### Lattice parameter c, mean nearest-neighbour distance and lattice parameter b in crystals of space group Pmmn that contain carbon

The table below lists the lattice parameter c, mean nearest-neighbour distance and lattice parameter b of 6 crystals of space group Pmmn that contain carbon. I calculated all values with PET-MAD-S 1.6 in UPET.

| crystal | c (Å) | mean nearest-neighbour distance (Å) | b (Å) |
|---|---|---|---|
| Nb2CN | 6.37 | 2.196 | 4.45 |
| Hf2CN | 6.52 | 2.270 | 4.58 |
| Ti2SiC | 7.25 | 2.188 | 4.81 |
| Nb2SiC | 7.43 | 2.245 | 4.80 |
| Hf2SiC | 7.53 | 2.343 | 5.06 |
| Zr2SiC | 7.55 | 2.384 | 5.11 |

The lattice parameters b range from 4.45 Å for Nb2CN up to 5.11 Å for Zr2SiC. The lattice parameter c and the lattice parameter b largely move in step: the larger the one, the larger the other, as a rule.

Nb2SiC and Ti2SiC break the pattern. With 7.43 Å, Nb2SiC has the larger lattice parameter c (against 7.25 Å for Ti2SiC), while its lattice parameter b of 4.80 Å is smaller than the 4.81 Å of Ti2SiC. In the series Ti2SiC 4.81 Å, Zr2SiC 5.11 Å, Hf2SiC 5.06 Å, one element goes down its group each time, but the lattice parameter b neither rises nor falls throughout.